Band gaps for a set of crystals of space group R3m

We calculate the band gaps of 9 crystals of space group R3m. We use HSE06 and run the calculations in VASP 6.6.1. The table below shows the results. The geometries are those relaxed with LDA, not with the method used for the values. We list the mean atomic mass for comparison. It comes from the formula, not from the calculations.

```
crystal     mean atomic mass (u)  band gap (eV)
SbAs                       98.34          0.000
Zn2AsBr                    71.40          0.282
GaInAsP                    72.61          0.867
HgZnTe2                   130.29          0.914
AlBAs2                     46.91          1.053
Al3Ga2As5                  59.50          1.980
BaTiO3                     46.64          3.602
Mg4Se3S                    45.77          3.809
BaSrCuBrO2                 66.73          4.080
```

The band gap and the mean atomic mass tend to move in opposite directions. A larger band gap usually goes with a lower mean atomic mass. An exception is HgZnTe2 against Zn2AsBr: HgZnTe2 has the larger band gap of the two (0.914 eV against 0.282 eV), yet its mean atomic mass of 130.29 u is higher than that of Zn2AsBr (71.40 u). The mean band gap is 0.836 eV for the 5 crystals that contain arsenic and 3.101 eV for all others.